All values of maximum shift of a host atom and outward shift of the neighbours in this table come from SevenNet-l3i5 calculations performed with SevenNet 0.13.0 on 10 chromium vacancies.

| crystal | crystal structure | defect | max. shift of a host atom (Å) | mean outward shift of neighbours (Å) |
|---|---|---|---|---|
| ZrCr2 | cubic Laves | Cr vacancy, cell of 23 atoms | 0.056 | 0.01 |
| Cr3MoB4 | Amm2 | Cr vacancy (site 1 of 2), cell of 23 atoms | 0.045 | 0.02 |
| CrO2 | P4_2/mnm | Cr vacancy, cell of 23 atoms | 0.211 | 0.14 |
| Cr3AlCl4O4 | – | Cr vacancy (6-fold site), sheet, cell of 23 atoms | 0.237 | 0.14 |
| Cr2CuS4 | spinel | Cr vacancy, cell of 27 atoms | 0.124 | 0.08 |
| Cr2CoO4 | spinel | Cr vacancy, cell of 27 atoms | 0.263 | 0.21 |
| Cr2FeS4 | spinel | Cr vacancy, cell of 27 atoms | 0.133 | 0.12 |
| TiCrC2 | R-3m | Cr vacancy, cell of 27 atoms | 0.209 | 0.07 |
| Cr2Se3 | R-3 | Cr vacancy (site 1 of 3), cell of 29 atoms | 0.121 | −0.02 |
| ZrHfCrN3 | P3m1 | Cr vacancy, cell of 23 atoms | 0.131 | 0.12 |

There is a general tendency for the maximum shift of a host atom to be larger where the outward shift of the neighbours is larger. An exception is the Cr vacancy in Cr3MoB4: its outward shift of the neighbours (0.02 Å) is larger than that of the Cr vacancy in Cr2Se3 (−0.02 Å), yet its maximum shift of a host atom, 0.045 Å, is smaller than that of the Cr vacancy in Cr2Se3 (0.121 Å). Another exception concerns the Cr vacancy in ZrHfCrN3 and the Cr vacancy in TiCrC2: the Cr vacancy in ZrHfCrN3 has the larger outward shift of the neighbours of the two (0.12 Å versus 0.07 Å), yet its maximum shift of a host atom (0.131 Å) is smaller than that of the Cr vacancy in TiCrC2 (0.209 Å).